Calculated degree of spin polarisation near the Fermi level and maximum atomic spin moment for crystals that contain manganese

Below are degree of spin polarisation near the Fermi level and maximum atomic spin moment for 17 crystals that contain manganese. They come from calculations with PBEsol, carried out in VASP.

| crystal | degree of spin polarisation (%) | max. spin moment of an atom (μB) |
|---|---|---|
| MnNi4Pd2Pt (P4mm) | 29.98 | 3.30 |
| BaMn2Bi2 (I4/mmm) | 46.44 | 3.67 |
| MnSiSb2 (P3m1) | 37.00 | 3.49 |
| MnFe2Co2 (C2/m) | 8.16 | 2.37 |
| MnFeNi5Ir (Pmm2) | 5.77 | 2.99 |
| Mn2CoNi (P2/m) | 10.26 | 1.60 |
| MnMoCN (P-6m2) | 34.90 | 1.73 |
| Mn2CdGeO6 (P-3m1) | 10.14 | 3.15 |
| MnFeCo4Ni2 (P3m1) | 29.24 | 2.24 |
| Mn6ZnSnC2 (P4/mmm) | 37.22 | 1.74 |
| LuScMn2O6 (P-3m1) | 22.75 | 3.50 |
| MnCrSeS (P3m1) | 46.46 | 3.71 |
| MnPtTe2 (Pmma) | 17.49 | 3.13 |
| MnZn2Au (P4/mmm) | 37.34 | 2.73 |
| Mn3PtRu2Sb3 (P3m1) | 1.60 | 3.50 |
| Mn3Ni3Sn2 (P4mm) | 8.51 | 2.79 |
| Mn2Pd5Pt (P4/mmm) | 8.58 | 3.81 |

The largest maximum atomic spin moment in the table belongs to Mn2Pd5Pt (3.81 μB), the smallest to Mn2CoNi (1.60 μB). There is no clear link between degree of spin polarisation near the Fermi level and maximum atomic spin moment in this set. Mn6ZnSnC2 and MnZn2Au have nearly the same degree of spin polarisation near the Fermi level (37.22 % and 37.34 %), but their maximum atomic spin moments differ clearly, 1.74 μB against 2.73 μB. Among the 3 crystals that contain cobalt, the mean maximum atomic spin moment is 2.07 μB, compared with 3.09 μB for the remaining ones.